# Calculated minimum optical phonon frequency, density, formation energy and volume per atom of crystals that contain aluminium

The 18 crystals that contain aluminium in the following table are characterised by their minimum optical phonon frequency, density, formation energy and volume per atom, each value being the result of a calculation with LDA in SIESTA.

| crystal | structure | min. optical phonon at Γ (cm⁻¹) | density (g/cm³) | formation energy (eV/atom) | volume per atom (Å³) |
|---|---|---|---|---|---|
| Al2TeSe | P-6m2 | 14.7 | 4.0 | -0.498 | 27.18 |
| Al2GeTe4 | R-3m | 23.8 | 5.7 | -0.086 | 26.54 |
| AlGa2InSb4 | Cm | 37.2 | 5.4 | -0.104 | 29.69 |
| InAlSb2 | P3m1 | 37.2 | 5.1 | -0.113 | 31.26 |
| Al2GaSb2As | P3m1 | 43.7 | 4.6 | -0.218 | 26.52 |
| AlSiSe | R-3m | 53.9 | 3.2 | -0.500 | 23.02 |
| AlGaSbP | P3m1 | 61.8 | 4.3 | -0.265 | 23.99 |
| AlGaSbP | Pmm2 | 72.9 | 4.3 | -0.250 | 24.01 |
| AlGaS3 | R-3 | 86.7 | 3.7 | -1.093 | 17.33 |
| AlBSbP | P3m1 | 87.5 | 4.1 | -0.090 | 19.08 |
| Sc2Al3In3N8 | Cmm2 | 96.4 | 5.1 | -1.313 | 12.87 |
| YAlO3 | R32 | 120.6 | 4.9 | -3.657 | 11.06 |
| Al2CoPt | Heusler | 159.1 | 10.2 | -0.827 | 12.57 |
| NbAl3 | I4/mmm | 173.0 | 4.7 | -0.436 | 15.27 |
| GaAlN2 | P3m1 | 185.3 | 4.8 | -1.435 | 10.71 |
| AlCuIr | half-Heusler | 193.1 | 10.7 | 0.086 | 14.57 |
| TiAlRu2 | Heusler | 195.2 | 8.6 | -0.768 | 13.42 |
| LiAl | Fd-3m | 284.8 | 1.8 | -0.208 | 15.35 |

The minimum optical phonon frequency broadly moves against the volume per atom, so that crystals whose volume per atom is larger tend to have a minimum optical phonon frequency that is lower. A departure from this tendency is seen for LiAl and YAlO3. Of the two, LiAl has the larger volume per atom, 15.35 Å³ compared with 11.06 Å³, whereas its minimum optical phonon frequency, 284.8 cm⁻¹, is higher than the 120.6 cm⁻¹ of YAlO3.

The highest minimum optical phonon frequency in the table belongs to LiAl and the lowest to Al2TeSe, the two values being 284.8 cm⁻¹ and 14.7 cm⁻¹. A mean minimum optical phonon frequency of 56.7 cm⁻¹ is found for the 6 crystals that contain antimony, and of 132.2 cm⁻¹ for the rest. A similar volume per atom does not imply a similar minimum optical phonon frequency, as NbAl3 and LiAl show: their volumes per atom of 15.27 Å³ and 15.35 Å³ nearly coincide, while their minimum optical phonon frequencies are 173.0 cm⁻¹ and 284.8 cm⁻¹.